Crystals that contain titanium: densities of states near the Fermi level

Listed below are the densities of states near the Fermi level of 11 crystals that contain titanium. The numbers come from calculations with rSCAN as the method and Quantum ESPRESSO as the code. Before these calculations, the crystal structures had been relaxed with r2SCAN. The column of mean atomic mass comes from the formula, not from the calculations.

```
crystal,structure,mean atomic mass (u),DOS within 0.2 eV of the Fermi level (states/eV per atom)
TiRu2W,P4/mmm,108,0.675
TiTaNbMo3,Cmm2,102,0.914
TiPt3Si4,Pm,93,0.506
TiMo,R-3m,72,1.149
TiTaWSi6,P2,65,0.318
TiTaNb2C4,P2/m,58,0.337
Ba2TiNbO6,P4/mmm,51,0.230
TiTaVSi6,P2,50,0.280
TiNbMoSi6,P2,45,0.310
ZrTi3Si4,Pm,43,0.276
TiH2,I4/mmm,17,0.333
```

In the density of states near the Fermi level column, the top value is found for TiMo and the bottom value for Ba2TiNbO6, 1.149 states/eV per atom and 0.230 states/eV per atom respectively. In most pairs of crystals, the one with the higher density of states near the Fermi level also has the higher mean atomic mass. The density of states near the Fermi level of TiH2 is higher than that of Ba2TiNbO6, 0.333 states/eV per atom compared with 0.230 states/eV per atom, and still its mean atomic mass is lower: 17 u for TiH2, 51 u for Ba2TiNbO6. Another case of this kind involves TiMo and TiRu2W. Although TiMo has the higher density of states near the Fermi level of the two, 1.149 states/eV per atom compared with 0.675 states/eV per atom, its mean atomic mass of 72 u is lower than the value of 108 u found for TiRu2W. Although TiTaNb2C4 (0.337 states/eV per atom) and TiH2 (0.333 states/eV per atom) hardly differ in density of states near the Fermi level, the mean atomic mass is 58 u for the first and 17 u for the second.